Crystals that contain platinum: minimum optical phonon frequency and effective electron mass

The data cover 8 crystals that contain platinum. For each one the table gives the minimum optical phonon frequency and effective electron mass. We calculated them with PBE, using VASP.

| crystal | structure | min. optical phonon at Γ (cm⁻¹) | electron mass (mₑ) |
|---|---|---|---|
| Zr3PtS8 | R-3m | -106.5 | 0.450 |
| PtSn3S8 | R-3m | 67.0 | 0.527 |
| K2PtBr4 | P4/mmm | 42.8 | 0.750 |
| Zr2NiPtSn2 | R3m | 95.2 | 0.849 |
| Na2PtO2 | Immm | 120.6 | 0.877 |
| K2PtCl4 | P4/mmm | 68.2 | 0.952 |
| PtS | P4_2/mmc | 104.2 | 1.020 |
| Ni2PtTeO6 | R3 | 134.9 | 2.481 |

The highest minimum optical phonon frequency belongs to Ni2PtTeO6 (134.9 cm⁻¹). The lowest minimum optical phonon frequency belongs to Zr3PtS8 (-106.5 cm⁻¹). Sorting by effective electron mass roughly sorts by minimum optical phonon frequency too. Crystals with a larger effective electron mass mostly have a higher minimum optical phonon frequency. K2PtBr4 is an exception. Its effective electron mass is larger than that of PtSn3S8 (0.750 mₑ against 0.527 mₑ). Yet its minimum optical phonon frequency is lower: 42.8 cm⁻¹ against 67.0 cm⁻¹. The table lists phonon frequencies. Imaginary frequencies are written as negative numbers. Where one appears, the structure is not stable in this form.